### Computed bulk modulus and volume per atom of crystals of four elements

The bulk modulus and volume per atom of 12 crystals of four elements were calculated with PET-OMat-S in UPET 0.3.1 and are gathered in the table that follows.

| crystal | bulk modulus (GPa) | volume per atom (Å³) |
|---|---|---|
| Hf2NbCN2 (Imm2) | 253.2 | 11.71 |
| Zr2NiRuSi2 (R-3m) | 131.7 | 17.64 |
| MnFe2CoNi12 (R-3m) | 173.8 | 11.04 |
| MgZnCd2Te4 (Pmm2) | 36.0 | 34.09 |
| Li2AlGaTe4 (I-4) | 27.2 | 30.72 |
| ZrSi5Ge4C2 (Cm) | 87.7 | 18.57 |
| ZrHf6C4N3 (R3m) | 237.8 | 12.25 |
| Ge6Te2Se3S (C2/m) | 28.4 | 24.05 |
| CoPtRu2Si8 (R3m) | 161.4 | 14.88 |
| AlInAg2Te4 (I-4) | 38.8 | 33.23 |
| Na4Au2SbAs (Amm2) | 25.7 | 24.97 |
| Mg2HgSeS2 (P3m1) | 49.8 | 25.60 |

No crystal here exceeds Hf2NbCN2 in bulk modulus, and none falls below Na4Au2SbAs, whose value of 25.7 GPa compares with 253.2 GPa for Hf2NbCN2. On the whole, the volume per atom runs against the bulk modulus. Where the bulk modulus is higher, the volume per atom is usually smaller. Not every pair follows it, however. For MgZnCd2Te4 the bulk modulus is 36.0 GPa and for Na4Au2SbAs it is 25.7 GPa, so MgZnCd2Te4 has the higher bulk modulus, but its volume per atom of 34.09 Å³ is larger than the 24.97 Å³ found for Na4Au2SbAs.